## Computed minimum direct gaps of crystals of space group P3m1

The table below lists the minimum direct gaps of 9 crystals of space group P3m1, calculated with G0W0@PBE in VASP. The crystal structures were relaxed beforehand with r2SCAN+D3(BJ), a different method from the one used for these calculations. The mean atomic mass in the table is not a result of the calculations. It follows directly from the chemical formula.

| crystal | mean atomic mass (u) | minimum direct gap (eV) |
|---|---|---|
| ZrHfSnS6 | 64.5 | 2.4 |
| Al4TeSeS2 | 47.3 | 2.3 |
| SiSnS4 | 45.8 | 2.2 |
| ScInSe3 | 79.3 | 2.1 |
| Zr2HfSe3S3 | 77.1 | 2.1 |
| ZrHf2Se3S3 | 86.8 | 1.9 |
| Ga4TeSeS2 | 68.7 | 1.3 |
| GaIn3Se3S | 85.4 | 1.3 |
| In4TeSeS2 | 91.2 | 0.8 |

Of all crystals in the table, ZrHfSnS6 has the largest minimum direct gap (2.4 eV), and In4TeSeS2 has the smallest minimum direct gap (0.8 eV). As a tendency, a crystal with a larger minimum direct gap has a lower mean atomic mass.

ZrHfSnS6 and SiSnS4 go against this tendency. The minimum direct gap is 2.4 eV for ZrHfSnS6 and 2.2 eV for SiSnS4, so it is larger for ZrHfSnS6, but the mean atomic mass of ZrHfSnS6 is higher: 64.5 u compared with 45.8 u. On average, the minimum direct gap is 1.4 eV for the 3 crystals that contain indium. For the remaining crystals it is 2.0 eV. Look at the series Al4TeSeS2 2.3 eV, Ga4TeSeS2 1.3 eV, In4TeSeS2 0.8 eV. One element goes down its group from left to right, and the minimum direct gap decreases every time.